Table: maximum shift of a host atom, defect formation energy and outward shift of the neighbours of zirconium vacancies in crystals that contain selenium

Calculated maximum shift of a host atom, defect formation energy and outward shift of the neighbours for 6 zirconium vacancies in crystals that contain selenium are tabulated here. Method: rVV10, program: unnamed code.

| crystal | crystal structure | defect | max. shift of a host atom (Å) | defect formation energy (eV) | mean outward shift of neighbours (Å) |
|---|---|---|---|---|---|
| Zr4Te3Se3S2 | P3m1 | Zr vacancy (site 1 of 4), cell of 47 atoms | 0.406 | 4.0 | 0.00 |
| Zr3TiTe7Se | P3m1 | Zr vacancy (site 3 of 3), cell of 35 atoms | 0.622 | 4.5 | 0.23 |
| ZrHfTe2Se2 | P2/m | Zr vacancy, cell of 23 atoms | 0.405 | 4.9 | 0.05 |
| Zr2Hf3Se7S3 | P3m1 | Zr vacancy (site 1 of 2), cell of 59 atoms | 0.886 | 5.6 | -0.01 |
| Zr2TiSe4S2 | P3m1 | Zr vacancy (next to 3 S and 3 Se), cell of 35 atoms | 1.102 | 6.1 | 0.19 |
| Zr3TiSe3S5 | P3m1 | Zr vacancy (site 2 of 3), cell of 35 atoms | 1.431 | 6.3 | 0.00 |

Where the defect formation energy is higher, the maximum shift of a host atom is larger in most cases. Not every pair follows this. For the Zr vacancy in ZrHfTe2Se2 the defect formation energy is 4.9 eV, for the Zr vacancy in Zr4Te3Se3S2 it is 4.0 eV, yet the maximum shift of a host atom of the Zr vacancy in ZrHfTe2Se2, at 0.405 Å, is smaller than the 0.406 Å of the Zr vacancy in Zr4Te3Se3S2. Of the entries, 3 contain tellurium. Their defect formation energy averages 4.5 eV, that of the others 6.0 eV.

Defects are neutral, and their energies are for atoms exchanged with the pure elements.